The density, volume per atom and formation energy of crystals of space group R3m

We calculated the density, volume per atom and formation energy for 14 crystals of space group R3m with PBEsol in the unnamed plane-wave code. The results are given in the table.

| crystal | density (g/cm³) | volume per atom (Å³) | formation energy (eV/atom) |
|---|---|---|---|
| Zn2CdHgTe4 | 6.38 | 31.067 | -0.310 |
| In7SbAs6 | 5.61 | 29.089 | -0.163 |
| Hf3Ge5Sn2 | 6.73 | 28.023 | 0.308 |
| Si6GeSn3 | 4.08 | 24.306 | 0.138 |
| Al4CdAs4Se | 4.20 | 23.711 | -0.457 |
| In8As4PN3 | 5.94 | 22.571 | 0.069 |
| Al2GaInP4 | 3.49 | 21.539 | -0.422 |
| Al2TeC | 4.24 | 18.954 | 0.068 |
| Al5NiPt | 6.28 | 14.683 | -0.338 |
| Ta2AlC | 11.79 | 14.120 | -0.573 |
| BaTa3O6 | 10.57 | 12.188 | -2.272 |
| Mg2Zn3O5 | 4.56 | 11.837 | -1.931 |
| Ti2Ta5SiC6 | 11.32 | 11.529 | -0.715 |
| Hf2Nb2VC5 | 9.86 | 11.011 | -0.737 |

The formation energy was highest for Hf3Ge5Sn2 and lowest for BaTa3O6, with values of 0.308 eV/atom and -2.272 eV/atom. On the whole, the volume per atom was larger where the formation energy was higher.

Comparing Si6GeSn3 with Zn2CdHgTe4 gave a counterexample. The formation energy of Si6GeSn3, 0.138 eV/atom, was higher than that of Zn2CdHgTe4, -0.310 eV/atom, whereas its volume per atom, 24.306 Å³, was smaller than the 31.067 Å³ found for Zn2CdHgTe4. The 3 crystals that contain tantalum had a mean formation energy of -1.187 eV/atom, against -0.343 eV/atom for the rest.